Calculated values of surface energy, band gap and mean nearest-neighbour distance across films with (110) faces that contain tellurium

The data set covers 9 films with (110) faces that contain tellurium. For each of them the surface energy, band gap and mean nearest-neighbour distance were calculated in Quantum ESPRESSO with PBEsol, and the results are listed in the table.

| crystal | crystal structure | film | surface energy (J/m²) | band gap (eV) | mean nearest-neighbour distance (Å) |
|---|---|---|---|---|---|
| Zr5Te4(110) | I4/m | 15.2 Å | 0.593 | 0.000 | 2.902 |
| TeSe(110) | P4/mmm | 17.2 Å | 0.247 | 0.000 | 2.821 |
| Sb4Te3Se3(110) | P-1 | 14.0 Å | 0.322 | 0.326 | 2.757 |
| CdTe(110) | zinc blende | 4.6 Å | 0.233 | 1.980 | 2.745 |
| ZnCd2Te3(110) | Cmc2_1 | 4.4 Å | 0.231 | 2.429 | 2.631 |
| GaAgTe2(110) | I-42d | 11.1 Å | 0.307 | 1.236 | 2.628 |
| ReTe2(110) | Pa-3 | 9.2 Å | 0.908 | 0.000 | 2.618 |
| Li2GaPTe(110) | P4/mmm | 10.1 Å | 0.335 | 0.000 | 2.510 |
| BeTe(110) | zinc blende | 6.0 Å | 0.551 | 1.036 | 2.382 |

In general, the surface energy runs against the band gap: where the band gap is larger, the surface energy is usually lower. An example that runs the other way is BeTe(110), whose band gap of 1.036 eV is larger than the 0.000 eV of TeSe(110), while its surface energy, 0.551 J/m², is higher than the 0.247 J/m² found for TeSe(110).